### Interlayer binding energy, layer spacing and mean nearest-neighbour distance in sheets that contain tellurium

This table covers 6 sheets that contain tellurium. For each, it gives the interlayer binding energy, layer spacing and mean nearest-neighbour distance. We calculated them with LDA in GPAW.

| crystal | form | binding energy of the two layers (J/m²) | layer spacing (Å) | mean nearest-neighbour distance (Å) |
|---|---|---|---|---|
| WTeS | turned 180°, S over a hollow | 0.165 | 6.64 | 2.50 |
| HfTeS | turned 180°, Te over Te | 0.197 | 6.27 | 2.62 |
| BiAsTeSe2 | parallel, Te over Bi | 0.233 | 9.64 | 2.80 |
| MoTe2 | turned 180°, Te over Mo | 0.249 | 6.85 | 2.68 |
| CoTe2 | parallel, Te over Te | 0.425 | 5.85 | 2.48 |
| B2TeC | turned 180°, B over Te | 0.435 | 6.04 | 1.78 |

BiAsTeSe2 has the largest mean nearest-neighbour distance in the table, 2.80 Å. B2TeC has the smallest, 1.78 Å. Crystals with a larger layer spacing mostly have a larger mean nearest-neighbour distance as well. An exception is WTeS. Its layer spacing of 6.64 Å is larger than the 6.27 Å of HfTeS. Its mean nearest-neighbour distance of 2.50 Å is smaller than the 2.62 Å of HfTeS.